Listed below are the change in volume per atom and distance to the site's neighbours of 13 manganese-doped crystals, each of them calculated at the SevenNet-0 level with SevenNet 0.13.0.

\begin{tabular}{lrrrr}
\hline
crystal & crystal structure & defect & change in volume (\%) & mean distance to neighbours (Å) \\
\hline
Li2GaAu & F-43m & Mn-doped, cell of 32 atoms & -0.57 & 2.729 \\
GeO2 & P3\_121 & Mn-doped, cell of 27 atoms & -0.35 & 1.793 \\
Mg2ZnCdS4 & I-42m & Mn-doped, +1.2\% biaxial strain in the (001) plane, cell of 32 atoms & 0.34 & 2.427 \\
MoN & P6\_3/mmc & Mn-doped, cell of 32 atoms & -0.51 & 2.186 \\
Li2PNO6 & R32 & Mn-doped, cell of 40 atoms & 1.18 & 2.239 \\
Al4Co3Ni & Im-3m & Mn-doped, cell of 32 atoms & 0.33 & 2.484 \\
SiGe2C & R3m & Mn-doped, cell of 28 atoms & -2.14 & 1.869 \\
FeNi3 & I4/mmm & Mn-doped, cell of 32 atoms & 0.25 & 2.502 \\
SiGe & zinc blende & Mn-doped, cell of 32 atoms & -0.25 & 2.338 \\
NiPt3 & Cu3Au type & Mn-doped, cell of 32 atoms & 0.89 & 2.778 \\
Li2TaNbO6 & R3 & Mn-doped, cell of 40 atoms & 1.64 & 2.239 \\
Sc2Si2O7 & C2/m & Mn-doped, cell of 33 atoms & -0.58 & 2.126 \\
ZrHfV4 & F-43m & Mn-doped, cell of 24 atoms & -3.00 & 2.935 \\
\hline
\end{tabular}

The distance to the site's neighbours offers little guidance as to the change in volume per atom here, since the two show no clear connection across the table.